The table lists the formation energies of 10 crystals of space group Pc, calculated with r2SCAN in GPAW. The mean atomic mass is not a result of the calculations but follows from the formula.

\begin{tabular}{lrr}
\hline
crystal & mean atomic mass (u) & formation energy (eV/atom) \\
\hline
ZrWTe4 & 131 & -0.24 \\
Cd3HgSe4 & 107 & -0.63 \\
Ag4TeSe & 106 & -0.10 \\
ZrWSe4 & 98 & -0.69 \\
HfWO4 & 71 & -2.72 \\
LuTaO4 & 70 & -3.49 \\
ZrWS4 & 67 & -1.01 \\
TiSeS & 53 & -1.16 \\
ZnAg2SiO4 & 47 & -1.56 \\
Sc3InO6 & 35 & -3.29 \\
\hline
\end{tabular}

Of all entries, Ag4TeSe reaches the highest formation energy (-0.10 eV/atom), while LuTaO4 stays at the lowest (-3.49 eV/atom). A higher formation energy tends to go with a higher mean atomic mass. ZnAg2SiO4 and LuTaO4 go against this tendency: ZnAg2SiO4 has the higher formation energy (-1.56 eV/atom against -3.49 eV/atom), yet its mean atomic mass is lower (47 u against 70 u). Averaged over the 4 crystals that contain oxygen, the formation energy is -2.77 eV/atom. The remaining crystals average -0.64 eV/atom. Along ZrWS4 -1.01 eV/atom, ZrWSe4 -0.69 eV/atom, ZrWTe4 -0.24 eV/atom, one element descends its group and the formation energy rises step by step.